# Mean nearest-neighbour distance and band gap for crystals that contain magnesium

Unnamed-code calculations with HSEsol gave the mean nearest-neighbour distance and band gap of the 9 crystals that contain magnesium tabulated below.

| crystal | mean nearest-neighbour distance (Å) | band gap (eV) |
|---|---|---|
| MgScZn2 (Heusler) | 2.823 | 0.000 |
| MgZnGe2As4 (I-4) | 2.443 | 1.210 |
| MgScAu2 (Heusler) | 2.860 | 0.000 |
| MgScCu2 (Heusler) | 2.746 | 0.000 |
| Mg2ZnC3N6 (C2/m) | 1.457 | 4.320 |
| MgGeAs2 (I-42d) | 2.463 | 1.582 |
| MgScAg2 (Heusler) | 2.890 | 0.000 |
| MgCdS2 (P4/mmm) | 2.648 | 1.075 |
| Y3MgN (Pm-3m) | 2.621 | 0.000 |

The mean nearest-neighbour distance is largest for MgScAg2 and smallest for Mg2ZnC3N6, at 2.890 Å and 1.457 Å. Where the mean nearest-neighbour distance is larger, the band gap is mostly smaller. The tendency fails for MgGeAs2 compared with MgZnGe2As4: mean nearest-neighbour distance 2.463 Å against 2.443 Å, yet band gap 1.582 eV against 1.210 eV, so its band gap is larger despite its larger mean nearest-neighbour distance.